**Data for crystals of space group C2/m: maximum atomic spin moment and formation energy**

The table below lists the maximum atomic spin moment and formation energy of 12 crystals of space group C2/m, as I calculated them with PBEsol in VASP 6.6.1. I did not calculate the mean atomic mass. It follows directly from the formula of each crystal.

\begin{tabular}{lrrr}
\hline
crystal & mean atomic mass (u) & max. spin moment of an atom (μB) & formation energy (eV/atom) \\
\hline
CoAu2Rh & 139 & 1.877 & 0.266 \\
CoIr2Ru3 & 124 & 0.545 & 0.051 \\
MnCoPd2 & 82 & 3.580 & 0.066 \\
Ni5Pt & 81 & 0.706 & -0.012 \\
Co6Ir & 78 & 1.684 & 0.050 \\
MnZn13 & 65 & 1.569 & -0.016 \\
Ni3Cu4 & 61 & 0.085 & 0.022 \\
Hf3VO8 & 60 & 0.979 & -3.275 \\
In3WMo2O12 & 51 & 0.573 & -1.842 \\
Na2RuO3 & 33 & 1.388 & -1.381 \\
V2FeO6 & 28 & 3.521 & -2.100 \\
NaFeS2O8 & 23 & 4.028 & -1.556 \\
\hline
\end{tabular}

In this table the highest formation energy belongs to CoAu2Rh, with 0.266 eV/atom, and the lowest formation energy to Hf3VO8, with -3.275 eV/atom. Crystals with a higher formation energy mostly have a higher mean atomic mass as well. One deviation concerns NaFeS2O8 and Hf3VO8: with -1.556 eV/atom against -3.275 eV/atom, NaFeS2O8 has the higher formation energy, yet its mean atomic mass, 23 u, is lower than the 60 u of Hf3VO8. I split the table into the 5 crystals that contain oxygen and the others. The mean formation energy is -2.031 eV/atom for the first group and 0.061 eV/atom for the second.